We calculate the minimum direct gaps of 9 crystals that contain strontium. We use LAK and run the calculations in VASP. The table below shows the results. The geometries are those relaxed with r2SCAN, not with the method used for the values. Mean atomic mass is a property of the formula. It is not an output of the calculations.

```
crystal             mean atomic mass (u)  minimum direct gap (eV)
BaSrSn2S6 (Imm2)                    65.5                      0.5
SrTiO3 (I4/mcm)                     36.7                      2.5
BaSrZrTiO6 (P4mm)                   46.0                      2.8
Sr3Cd2O5 (Immm)                     56.8                      0.9
Ba2SrTi3O9 (Cmmm)                   43.3                      2.6
Sr2HgH6 (I4/mmm)                    42.4                      1.6
SrMg2As2 (P-3m1)                    57.2                      2.7
Sr2ScTaO6 (P4/mmm)                  49.7                      2.1
Sr2HfSnO6 (P4/mmm)                  56.8                      4.3
```

Sr2HfSnO6 has the largest minimum direct gap in the table, at 4.3 eV. BaSrSn2S6 has the smallest, at 0.5 eV. In this table the mean atomic mass and the minimum direct gap show no clear relation. SrMg2As2 and Sr2HfSnO6 match closely in mean atomic mass, at 57.2 u and 56.8 u. In minimum direct gap they differ clearly, with 2.7 eV and 4.3 eV.

We cannot tell from these calculations whether all the crystals can be made. Some of them are so far only on paper.